**A table of maximum shift of a host atom, defect formation energy and outward shift of the neighbours for point defects in crystals that contain lithium**

This table covers 13 point defects in crystals that contain lithium. The maximum shift of a host atom, defect formation energy and outward shift of the neighbours shown for each were computed with MACE-MPA-0+D3(BJ), and the runs were done in MACE.

| crystal | crystal structure | defect | max. shift of a host atom (Å) | defect formation energy (eV) | mean outward shift of neighbours (Å) |
|---|---|---|---|---|---|
| LiNbO2 | P6_3/mmc | O vacancy, cell of 31 atoms | 0.1 | 5.7 | 0.024 |
| Li2CuO2 | Immm | Li-on-Cu antisite, cell of 25 atoms | 0.1 | −2.2 | 0.037 |
| Li2TaNbO6 | R3 | Li vacancy (site 1 of 2), cell of 39 atoms | 0.1 | 4.5 | 0.084 |
| Li3PO4 | Pmn2_1 | O vacancy (site 1 of 3), cell of 31 atoms | 0.2 | 5.8 | −0.144 |
| Li6MgCl8 | Fm-3m | Cl vacancy (6-fold site), cell of 29 atoms | 0.2 | 3.7 | 0.179 |
| LiRuBi2O6 | P2_1/c | O vacancy (4-fold site), cell of 39 atoms | 0.2 | 2.9 | 0.028 |
| Li3As | P6/mmm | Li vacancy (6-fold site), cell of 31 atoms | 0.2 | 0.9 | −0.089 |
| LiInO2 | I4_1/amd | Li-on-In antisite, +1.2% biaxial strain in the (001) plane, cell of 32 atoms | 0.3 | 2.5 | −0.018 |
| Li3AsO4 | Pmn2_1 | O vacancy (site 3 of 3), cell of 31 atoms | 0.3 | 3.6 | −0.229 |
| LiBO2 | P2_1/c | O vacancy (3-fold site), cell of 31 atoms | 0.7 | 6.5 | −0.309 |
| LiAuI4 | P2_1/c | Li-on-Au antisite, cell of 24 atoms | 0.9 | −1.6 | 0.045 |
| Li2Sb2Se3S | Cm | Li-on-S antisite, cell of 32 atoms | 1.0 | 0.9 | 0.113 |
| LiTa2AgO6 | R3 | Ta vacancy (site 2 of 2), cell of 39 atoms | 1.1 | 13.3 | 0.148 |

In this table there is no clear relation between the defect formation energy and the outward shift of the neighbours. Crystals that contain oxygen, 9 in this table, average 4.7 eV in defect formation energy, while the others average 1.0 eV. In this table, the Ta vacancy in LiTa2AgO6 has the highest defect formation energy, at 13.3 eV, and the Li-on-Cu antisite in Li2CuO2 the lowest, at −2.2 eV.

All defects here are neutral. Their energies refer to atoms exchanged with the pure elements.